Crystals that contain aluminium compared by band gap and density

ABINIT calculations with PBEsol give the band gap and density of the 10 crystals that contain aluminium listed here.

```
crystal	band gap (eV)	density (g/cm³)
TiAlWMo (F-43m)	0.00	9.6
ZrAlWC (P-6m2)	0.00	8.8
TaAl6Cu (P4/mmm)	0.00	5.5
InAlN2 (Pmn2_1)	1.06	5.5
AlIn (Cmmm)	0.00	5.5
TiTaAl6 (Cmmm)	0.00	5.2
Al3GaIn2As3P3 (Cm)	1.25	4.2
AlGa3P4 (Amm2)	1.45	3.7
ScAl2N3 (P3m1)	2.84	3.3
Al2BP3 (P3m1)	0.83	2.5
```

The density is highest for TiAlWMo, at 9.6 g/cm³, and lowest for Al2BP3, at 2.5 g/cm³. Density and band gap tend to move in opposite directions across the table. One departure: InAlN2 exceeds TiTaAl6 in density (5.5 g/cm³ against 5.2 g/cm³), while its band gap of 1.06 eV is larger than the 0.00 eV of TiTaAl6. Averaged over the 3 crystals that contain phosphorus, the density is 3.5 g/cm³. The remaining crystals average 6.2 g/cm³.